Each row is one of 9 point defects in crystals that contain selenium. The columns hold the defect formation energy and density of states near the Fermi level. We calculated them in GPAW with PBE+D3(BJ).

```
crystal     crystal structure                                                                       defect  defect formation energy (eV)  DOS within 0.4 eV of the Fermi level (states/eV per atom)
TaWTeSe3                 P3m1                                                  W vacancy, cell of 23 atoms                         4.530                                                      0.803
TaMoSe4                 P-6m2      Mo vacancy, −0.75% biaxial strain in the (0001) plane, cell of 23 atoms                         5.291                                                      0.702
TaWSe4                  P-6m2                                                  W vacancy, cell of 23 atoms                         4.553                                                      0.670
TiSeS                    P3m1                                                 Ti vacancy, cell of 26 atoms                         6.023                                                      0.337
TaMoSe2S2               P-6m2  Ta-on-Se antisite, −3% biaxial strain in the (0001) plane, cell of 24 atoms                         2.007                                                      0.314
Pt2Se3S                    Cm                                                  S vacancy, cell of 35 atoms                         2.177                                                      0.287
TaWSe3S                  P3m1                                            Cu interstitial, cell of 25 atoms                         0.586                                                      0.279
ZrHfTe2Se2               P3m1                                             H interstitial, cell of 25 atoms                         0.659                                                      0.269
Pt3Se4S2                   R3                             S-on-Se antisite (site 1 of 2), cell of 36 atoms                        -0.115                                                      0.219
```

In most cases a higher defect formation energy goes with a higher density of states near the Fermi level. The tendency does not always hold. For the Ti vacancy in TiSeS the defect formation energy is 6.023 eV, for the W vacancy in TaWTeSe3 it is 4.530 eV. The density of states near the Fermi level of the Ti vacancy in TiSeS is 0.337 states/eV per atom, which is lower than the 0.803 states/eV per atom of the W vacancy in TaWTeSe3. We treat the defects as neutral. Atoms added or removed are exchanged with the pure elements, and the energies are given on that basis.